Calculations with PBEsol in VASP yield the volume per atom, degree of spin polarisation near the Fermi level and density of 14 crystals that contain chlorine, which the table collects.

| crystal | volume per atom (Å³) | degree of spin polarisation (%) | density (g/cm³) |
|---|---|---|---|
| Fe2NClF2 (Pmmm) | 11.7 | 26 | 4.72 |
| Cu2NCl (P3m1) | 14.1 | 24 | 5.20 |
| Mn2NCl (P-4m2) | 14.2 | 52 | 4.66 |
| FeNiSbCl (P3m1) | 16.7 | 1 | 6.77 |
| NiCl3 (R-3c) | 18.5 | 3 | 3.71 |
| NiCuCl4 (Cmmm) | 18.8 | 63 | 3.89 |
| Fe2Sb2P3Cl3 (Pmm2) | 19.7 | 33 | 4.68 |
| MgNiAsCl (P-6m2) | 20.6 | 12 | 3.90 |
| KLiMoCl6 (F-43m) | 24.4 | 100 | 2.68 |
| LaSmCl6 (P-6) | 24.9 | 100 | 4.18 |
| Tl2MoCl6 (Fm-3m) | 25.3 | 100 | 5.23 |
| CsCuCl3 (P6_3/mmc) | 25.5 | 90 | 3.95 |
| DyTl2CuCl6 (Fm-3m) | 25.6 | 100 | 5.49 |
| Rb2MoCl6 (Fm-3m) | 26.9 | 100 | 3.29 |

Taking the 3 crystals that contain molybdenum as a group, their mean degree of spin polarisation near the Fermi level is 100 %, against 46 % for all others. On the whole, a higher degree of spin polarisation near the Fermi level goes with a larger volume per atom. Mn2NCl and MgNiAsCl go against this tendency: Mn2NCl has the higher degree of spin polarisation near the Fermi level of the two (52 % against 12 %), yet its volume per atom, 14.2 Å³, is smaller than that of MgNiAsCl, 20.6 Å³.